Computed volume per atom and formation energy for crystals that contain germanium

The table collects r2SCAN results from VASP for the volume per atom and formation energy of 16 crystals that contain germanium. The mean atomic mass follows from the formula alone and is not a result of the calculations.

| crystal | structure | mean atomic mass (u) | volume per atom (Å³) | formation energy (eV/atom) |
|---|---|---|---|---|
| HfGe5Pb4 | I-4 | 137.04 | 31.2 | 0.28 |
| TaGe2Sb | R3m | 111.99 | 20.8 | 0.25 |
| GeSn7 | Cm | 112.95 | 33.7 | 0.04 |
| GeSnSb4Te8 | P2/m | 121.37 | 30.7 | 0.00 |
| TaCo6Ge6 | P6/mmm | 74.64 | 12.6 | −0.09 |
| Cu2HgGeTe4 | Aem2 | 113.84 | 29.0 | −0.10 |
| ZrWSiGe | Pmm2 | 93.94 | 17.0 | −0.16 |
| Ni2Si3Ge | Pn-3m | 45.71 | 13.6 | −0.26 |
| Mg2ZnSi2GeP6 | Cm | 35.72 | 20.9 | −0.26 |
| GaIr2Ge | Pmc2_1 | 131.70 | 15.0 | −0.36 |
| Ru2SiGe | P-3m1 | 75.71 | 13.0 | −0.42 |
| LaIrGe3 | I4mm | 109.80 | 20.0 | −0.79 |
| MgGeO2 | R-3m | 32.23 | 11.3 | −1.70 |
| MnGeO3 | R3c | 35.11 | 9.9 | −1.85 |
| SiGeO4 | Pmma | 27.45 | 18.7 | −2.33 |
| HfTiGeO6 | Imm2 | 43.89 | 9.7 | −2.64 |

The formation energy mostly increases along with the volume per atom: a larger volume per atom usually comes with a higher formation energy. Compared with TaCo6Ge6, LaIrGe3 has a larger volume per atom (20.0 Å³ against 12.6 Å³) but a lower formation energy (−0.79 eV/atom against −0.09 eV/atom), contrary to the trend. Separating the 4 crystals that contain oxygen from the rest gives mean values of volume per atom of 12.4 Å³ and 21.5 Å³, respectively.